**Lattice parameters a across crystals of space group P3m1 that contain carbon**

Using VASP with rev-vdW-DF2, we calculated the lattice parameters a of 8 crystals of space group P3m1 that contain carbon. The table summarises these values. The mean atomic mass is simply worked out from the formula, so it is not a result of the calculations.

| crystal | a (Å) | mean atomic mass (u) |
|---|---|---|
| TaSnPbC | 3.35 | 129.7 |
| NbSnPbC | 3.43 | 107.7 |
| VSnPbC | 3.37 | 97.2 |
| TaGeSnC | 3.28 | 96.1 |
| Ge2PbC | 3.25 | 91.1 |
| GePb2C3 | 3.12 | 87.2 |
| TiSi2C3 | 2.84 | 23.3 |
| SiC | 2.74 | 20.0 |

There is a general tendency for the lattice parameter a to be larger in crystals whose mean atomic mass is higher. Not every pair follows this. Although TaSnPbC has a higher mean atomic mass than NbSnPbC (129.7 u against 107.7 u), its lattice parameter a is smaller (3.35 Å against 3.43 Å). Among these crystals, NbSnPbC has the largest lattice parameter a, at 3.43 Å, and SiC the smallest lattice parameter a, at 2.74 Å.